The table below lists the mean nearest-neighbour distance and density of states near the Fermi level of 7 crystals that contain hafnium, calculated with PW91 in SIESTA.

| crystal | mean nearest-neighbour distance (Å) | DOS within 0.2 eV of the Fermi level (states/eV per atom) |
|---|---|---|
| ZrHfC2 (R-3m) | 2.338 | 0.15 |
| HfTiC2 (R-3m) | 2.237 | 0.15 |
| Hf2TaC2N (P-3m1) | 2.270 | 0.25 |
| ZrHfN2 (P-6m2) | 2.286 | 0.27 |
| ZrHfCN (P3m1) | 2.308 | 0.32 |
| HfTi2NbN4 (P2/m) | 2.170 | 0.43 |
| HfCrFe2 (P4/mmm) | 2.501 | 1.09 |

In this table, density of states near the Fermi level and mean nearest-neighbour distance show no clear relation. The 4 crystals that contain carbon have a mean density of states near the Fermi level of 0.22 states/eV per atom, the others one of 0.60 states/eV per atom.